Table of volume per atom, elastic constant C13 and elastic constant C44: crystals that contain germanium

For this table we calculated the volume per atom, elastic constant C13 and elastic constant C44 of 7 crystals that contain germanium, using SevenNet-0 as implemented in SevenNet.

\begin{tabular}{lrrrr}
\hline
crystal & structure & volume per atom (Å³) & C13 (GPa) & C44 (GPa) \\
\hline
Sr2Ge & P6\_3/mmc & 32.73 & 17.88 & 14.20 \\
GeO2 & P4\_2/mnm & 9.75 & 148.74 & 117.18 \\
Pd4Si3Ge & R3 & 14.96 & 104.54 & 12.39 \\
CaLi4CdGe2 & R-3m & 17.88 & 20.50 & 1.19 \\
TaCo6Ge6 & P6/mmm & 13.06 & 145.50 & 24.39 \\
Si3GeSn2 & P3m1 & 25.64 & 39.26 & 2.12 \\
CsLaGe2O6 & P4/mmm & 12.27 & 98.89 & 107.50 \\
\hline
\end{tabular}

The volume per atom mostly runs against the elastic constant C13: when the elastic constant C13 is higher, the volume per atom is usually smaller. One exception is Pd4Si3Ge. Its elastic constant C13 is higher than that of CsLaGe2O6 (104.54 GPa against 98.89 GPa), yet its volume per atom is larger (14.96 Å³ against 12.27 Å³). Among the crystals in the table, Sr2Ge has the largest volume per atom at 32.73 Å³, and GeO2 has the smallest at 9.75 Å³.